In the following table, 13 crystals of space group P4/mmm are compared by their formation energy, Debye temperature and elastic constant C13. These values come from calculations with MACE-MPA-0 in MACE 0.3.16.

| crystal | formation energy (eV/atom) | elastic Debye temperature (K) | C13 (GPa) |
|---|---|---|---|
| Al2PtIr | −0.940 | 353.63 | 202.69 |
| ZrHfSiGe | −0.643 | 336.62 | 22.90 |
| NbCr3N4 | −0.531 | 448.29 | 70.45 |
| ZrPbSeO2 | −1.924 | 315.74 | 35.21 |
| MgHfAl2O6 | −2.788 | 687.20 | 120.17 |
| Hf5CrN6 | −1.585 | 442.97 | 166.89 |
| LiFePt2 | −0.380 | 297.90 | 141.87 |
| SrZrAl2O6 | −3.042 | 733.75 | 97.28 |
| MnCuHg2 | 0.241 | 167.45 | 79.10 |
| SrAgO2 | −1.598 | 343.85 | 20.59 |
| MgSnTe2 | −0.538 | 206.28 | 18.28 |
| NiCu2Ag | 0.136 | 322.27 | 116.94 |
| Y2ZnRh | −0.619 | 270.23 | 57.93 |

Crystals with a higher Debye temperature mostly have a lower formation energy, although this is a tendency and not a strict rule. An exception is NbCr3N4: its Debye temperature is higher than that of ZrPbSeO2 (448.29 K against 315.74 K), yet its formation energy is higher (−0.531 eV/atom against −1.924 eV/atom). MnCuHg2 has the highest formation energy in the table (0.241 eV/atom), while the lowest formation energy belongs to SrZrAl2O6 (−3.042 eV/atom). A mean formation energy of −2.338 eV/atom is found for the 4 crystals that contain oxygen, while the other crystals have a mean of −0.540 eV/atom.